The distance to the site's neighbours and substitution energy of 14 selenium-doped crystals were obtained from PET-OMAD-S calculations performed with UPET and are collected in the table.

| crystal | crystal structure | defect | mean distance to neighbours (Å) | substitution energy (eV) |
|---|---|---|---|---|
| GaSb | zinc blende | Se-doped, cell of 32 atoms | 2.61 | −0.50 |
| Sc2PBr3 | P4/mmm | Se-doped, cell of 24 atoms | 2.78 | −1.67 |
| Al4SbAs2P | P-42m | Se-doped, cell of 32 atoms | 2.58 | −0.28 |
| CdTe | P3_121 | Se-doped, cell of 24 atoms | 2.69 | −0.29 |
| InTe | I4/mcm | Se-doped, +1% biaxial strain in the (001) plane, cell of 32 atoms | 2.64 | −0.25 |
| Al5AsP4 | R3m | Se-doped, cell of 40 atoms | 2.52 | −0.71 |
| Ga4PN3 | P-43m | Se-doped, cell of 32 atoms | 2.45 | 0.09 |
| ZrHfCN | P3m1 | Se-doped, cell of 36 atoms | 2.50 | 3.31 |
| In3SbAs2 | Pm | Se-doped, cell of 24 atoms | 2.77 | −0.76 |
| Ge3N4 | Fd-3m | Se-doped, cell of 28 atoms | 2.35 | 3.41 |
| CdSnSb2 | R3m | Se-doped, cell of 28 atoms | 2.83 | −0.20 |
| AlB4Sb5 | R3m | Se-doped, cell of 30 atoms | 2.20 | 0.69 |
| Zn3Sn2PbP6 | P-4m2 | Se-doped, cell of 24 atoms | 2.61 | −0.22 |
| Zr4CN3 | P2/m | Se-doped, cell of 32 atoms | 2.51 | 3.40 |

A larger distance to the site's neighbours is, in most cases, accompanied by a lower substitution energy. Se-doped CdSnSb2 goes against this: its distance to the site's neighbours is larger than that of Se-doped Al5AsP4 (2.83 Å against 2.52 Å), yet its substitution energy is higher (−0.20 eV against −0.71 eV). For the 3 entries that contain aluminium, the distance to the site's neighbours averages 2.43 Å. The remaining entries average 2.61 Å.

All defects are neutral. Their energies are given for atoms exchanged with the pure elements.